Here are 9 crystals that contain aluminium with their volume per atom, density and density of states near the Fermi level. The values come from AM05 calculations run in SIESTA 5.4.2.

```
crystal     structure  volume per atom (Å³)  density (g/cm³)  DOS within 0.2 eV of the Fermi level (states/eV per atom)
AlMoN2       P6_3/mmc                   9.3            6.723                                                        0.3
Al3InCu2         Fmm2                  15.7            5.699                                                        0.3
Al2Ni2CuAg       Amm2                  14.9            6.354                                                        0.4
AlGa4          P4/nbm                  18.5            5.504                                                        0.4
SrAl4          I4/mmm                  21.7            2.996                                                        0.3
AlPd             Pnma                  14.2            7.790                                                        0.3
Al4Ni3Ag       P4/mmm                  12.8            6.370                                                        0.3
SrAl2Si2        P-3m1                  22.1            2.968                                                        0.1
AlAgPtRu        F-43m                  14.6           12.238                                                        0.9
```

On the whole, volume per atom goes down as density goes up: where the density is higher, the volume per atom tends to be smaller. Compare AlAgPtRu and AlMoN2: AlAgPtRu has a density of 12.238 g/cm³ and AlMoN2 one of 6.723 g/cm³, so AlAgPtRu has the higher density. Its volume per atom is larger, though: 14.6 Å³ for AlAgPtRu, 9.3 Å³ for AlMoN2. AlAgPtRu comes out denser than AlMoN2 despite its larger volume per atom. This follows from the mean atomic mass: 108 u for AlAgPtRu, 38 u for AlMoN2. With density equal to mass over volume per atom, the heavier atoms win. Of all the crystals here, AlMoN2 has the smallest volume per atom, 9.3 Å³, and SrAl2Si2 the largest, 22.1 Å³.